This table gives calculated values, not measured ones: the transverse speed of sound, elastic constant C12, elastic constant C44 and formation energy of 12 crystals of space group P-3m1, obtained with SevenNet-l3i5 in SevenNet 0.13.0.

| crystal | transverse speed of sound (km/s) | C12 (GPa) | C44 (GPa) | formation energy (eV/atom) |
|---|---|---|---|---|
| ZnCd2F6 | 1.81 | 79.57 | 43 | −2.2138 |
| Ba2SrSn3O9 | 3.66 | 80.38 | 89 | −2.1789 |
| Zr2HfN3 | 3.67 | 163.65 | 146 | −1.7546 |
| Ti2NbN3 | 4.28 | 196.60 | 141 | −1.4935 |
| Zr2MoN3 | 3.01 | 234.54 | 104 | −1.1423 |
| HfMo2N3 | 3.05 | 254.08 | 94 | −0.7195 |
| Ag8OF3 | 1.50 | 63.09 | 20 | −0.5524 |
| In3Te2S | 1.60 | 33.34 | 20 | −0.3329 |
| MgMn2Te3 | 1.59 | 37.46 | 13 | −0.3270 |
| In2NiPdSn4 | 1.25 | 46.04 | 15 | −0.2142 |
| TaMoC2 | 3.34 | 162.01 | 122 | −0.0178 |
| Co3Ni2Pd | 2.88 | 191.85 | 70 | 0.0087 |

Crystals with a higher elastic constant C44 mostly have a higher elastic constant C12 as well. The tendency does not hold between Zr2HfN3 and HfMo2N3: the elastic constant C44 is 146 GPa for Zr2HfN3 and 94 GPa for HfMo2N3, but the elastic constant C12 is 163.65 GPa for Zr2HfN3 and 254.08 GPa for HfMo2N3, so Zr2HfN3 has the lower elastic constant C12. Of all entries, HfMo2N3 reaches the highest elastic constant C12 (254.08 GPa), while In3Te2S shows the lowest (33.34 GPa). For the 4 crystals that contain nitrogen, the mean elastic constant C12 comes to 212.22 GPa. The remaining crystals average 86.72 GPa.